Computed density and minimum direct gap of crystals of space group I4_1/a that contain oxygen

For 10 crystals of space group I4_1/a that contain oxygen, density and minimum direct gap were computed with PBEsol, using CP2K, and are collected below.

```json
[
  {"crystal": "NbO2", "density (g/cm³)": 5.9, "minimum direct gap (eV)": 0.52},
  {"crystal": "SnSiO4", "density (g/cm³)": 5.7, "minimum direct gap (eV)": 1.50},
  {"crystal": "CaMoO4", "density (g/cm³)": 4.3, "minimum direct gap (eV)": 3.28},
  {"crystal": "ZrGeO4", "density (g/cm³)": 6.0, "minimum direct gap (eV)": 3.84},
  {"crystal": "YNbO4", "density (g/cm³)": 5.6, "minimum direct gap (eV)": 3.93},
  {"crystal": "CaWO4", "density (g/cm³)": 6.2, "minimum direct gap (eV)": 4.14},
  {"crystal": "ZrHfO4", "density (g/cm³)": 8.4, "minimum direct gap (eV)": 4.32},
  {"crystal": "SrWO4", "density (g/cm³)": 6.4, "minimum direct gap (eV)": 4.51},
  {"crystal": "BaWO4", "density (g/cm³)": 6.3, "minimum direct gap (eV)": 4.82},
  {"crystal": "HfSiO4", "density (g/cm³)": 7.8, "minimum direct gap (eV)": 5.10}
]
```

Of all entries, ZrHfO4 comes out with the highest density (8.4 g/cm³) and CaMoO4 with the lowest density (4.3 g/cm³). Set side by side, density and minimum direct gap mostly move in the same direction, a higher density going with a larger minimum direct gap. Not every pair follows the tendency. The density of NbO2 is higher than that of CaMoO4 (5.9 g/cm³ versus 4.3 g/cm³), while its minimum direct gap of 0.52 eV is smaller than the 3.28 eV of CaMoO4.